Below are the volume per atom and maximum atomic spin moment of 16 crystals of space group P6/mmm. All values come from PBE calculations run in VASP 6.6.1.

| crystal | volume per atom (Å³) | max. spin moment of an atom (μB) |
|---|---|---|
| BaZn9Cr2 | 18.07 | 3.29 |
| KFe2Hg9 | 25.68 | 2.81 |
| HfMn6Sn6 | 17.37 | 2.35 |
| HfMn6Ge6 | 14.14 | 2.12 |
| HfMn6Si6 | 12.86 | 1.80 |
| Lu3Co11B4 | 11.54 | 1.58 |
| Lu5Co4Ni15C6 | 11.65 | 1.38 |
| Y3Cr6Co7C2 | 13.10 | 1.32 |
| LaCo3NiB | 12.95 | 0.65 |
| Tl5Ni9B4 | 13.93 | 0.00 |
| ScCo6Ge2Sn4 | 15.09 | 0.00 |
| LaYV8B2 | 15.54 | 0.00 |
| LuCr6Ga6 | 14.69 | 0.00 |
| ZrV6Sb6 | 18.22 | 0.00 |
| NaNi3B | 11.64 | 0.00 |
| TiCr6Ge6 | 13.84 | 0.00 |

No consistent trend links the volume per atom to the maximum atomic spin moment across these crystals. The maximum atomic spin moment increases monotonically along the group series HfMn6Si6 1.80 μB, HfMn6Ge6 2.12 μB, HfMn6Sn6 2.35 μB.

Measured volumes are usually slightly smaller than those from PBE. The calculated densities are therefore slightly too low.